# Lattice parameter b and lattice parameter a in crystals of space group C222 that contain oxygen, calculated values

The table lists the lattice parameter b and lattice parameter a of 10 crystals of space group C222 that contain oxygen, calculated with PET-OMat-S in UPET.

```
crystal,b (Å),a (Å)
ZrHfTi2O8,10.19,5.5403
ZrGe3O8,9.70,5.3905
HfTa2VO8,10.20,5.6297
HfTi2NbO8,10.12,5.5290
ZrTiMo2O8,10.24,5.5844
ZrTiV2O8,10.00,5.4276
Hf2TiO6,10.32,6.1193
TiGe2O6,9.84,5.4398
ZrGe2O6,10.33,5.4774
HfV2MoO8,9.91,5.5352
```

The lattice parameter a and the lattice parameter b mostly rise together across the table. ZrHfTi2O8 runs against this: its lattice parameter a is larger than that of ZrGe2O6 (5.5403 Å against 5.4774 Å), yet its lattice parameter b is smaller (10.19 Å against 10.33 Å). Hf2TiO6 has the largest lattice parameter a in the table (6.1193 Å). The smallest belongs to ZrGe3O8 (5.3905 Å). For the 5 crystals that contain hafnium, the mean lattice parameter a comes to 5.6707 Å. For the others it comes to 5.4639 Å.